This table covers 11 crystals with the fluorite structure. Its columns hold the lattice parameter a, elastic constant C12 and longitudinal speed of sound, which we obtain from PBEsol calculations in VASP.

```
crystal	a (Å)	C12 (GPa)	longitudinal speed of sound (km/s)
SrI2	7.908	11	2.79
PbBr2	7.272	22	2.84
CuSn2	6.394	52	3.43
TiAl2	6.147	69	5.47
CdF2	5.396	73	4.89
HgF2	5.548	77	3.66
IrSn2	6.349	101	4.00
CoGe2	5.588	115	5.01
VH2	4.165	130	8.12
NiCu2	5.393	134	4.31
CoRh2	5.577	156	4.74
```

The longitudinal speed of sound ranges from 2.79 km/s for SrI2 to 8.12 km/s for VH2. Crystals with a higher longitudinal speed of sound mostly have a smaller lattice parameter a. TiAl2 and NiCu2 break the tendency. The longitudinal speed of sound is higher for TiAl2 (5.47 km/s, against 4.31 km/s), while the lattice parameter a is larger for TiAl2 (6.147 Å, against 5.393 Å).